**Crystals that contain zirconium: elastic constant C11 and formation energy**

For 9 crystals that contain zirconium, the table gives the elastic constant C11 and formation energy as calculated with PBEsol in VASP.

```
crystal           structure  C11 (GPa)  formation energy (eV/atom)
ZrGeO3     cubic perovskite        343                      -2.124
BaCaZr2O6            P4/mmm        332                      -3.328
ZrVB2                P4/mmm        330                      -0.261
ZrHfN2F2              P-4m2        328                      -2.447
NaLaZr2O6            P4/mmm        312                      -3.251
ZrO2               P4_2/mnm        254                      -3.494
BaZrP2O8              P-3m1        162                      -2.934
Zr3Hf                 P-6m2        156                      -0.001
ZrZn3            Cu3Au type        147                      -0.265
```

In this table, elastic constant C11 and formation energy show no clear relation. ZrVB2 (330 GPa) and ZrHfN2F2 (328 GPa) hardly differ in elastic constant C11, but their formation energy is -0.261 eV/atom and -2.447 eV/atom. The elastic constant C11 ranges from 147 GPa for ZrZn3 to 343 GPa for ZrGeO3.